### Degree of spin polarisation near the Fermi level and density of states near the Fermi level across crystals of three elements

The degree of spin polarisation near the Fermi level and density of states near the Fermi level in this table come from rSCAN calculations in GPAW and cover 8 crystals of three elements.

| crystal | degree of spin polarisation (%) | DOS within 0.2 eV of the Fermi level (states/eV per atom) |
|---|---|---|
| MnRh2Sn (Heusler) | 50.98 | 0.317 |
| NiMoSi (half-Heusler) | 34.87 | 0.439 |
| NiReBi (half-Heusler) | 12.63 | 0.497 |
| NiReGe (half-Heusler) | 14.05 | 0.545 |
| NbMnRu2 (Heusler) | 69.89 | 0.674 |
| TiSnH6 (Fm-3m) | 98.70 | 0.784 |
| VNiSi (half-Heusler) | 95.76 | 1.161 |
| NiRh2Sn (Heusler) | 83.59 | 1.173 |

The highest degree of spin polarisation near the Fermi level in the table belongs to TiSnH6 (98.70 %), the lowest to NiReBi (12.63 %). As a rule, the higher the density of states near the Fermi level, the higher the degree of spin polarisation near the Fermi level, although the trend is not strict.

One exception is NiReBi: its density of states near the Fermi level is higher than that of MnRh2Sn (0.497 states/eV per atom against 0.317 states/eV per atom), yet its degree of spin polarisation near the Fermi level is lower (12.63 % against 50.98 %). I also found NiRh2Sn and TiSnH6 going against it. With 1.173 states/eV per atom against 0.784 states/eV per atom, NiRh2Sn has a higher density of states near the Fermi level than TiSnH6, while its degree of spin polarisation near the Fermi level of 83.59 % is lower than that of TiSnH6, which is 98.70 %. The 3 crystals that contain tin have a mean degree of spin polarisation near the Fermi level of 77.76 %. The others average 45.44 %.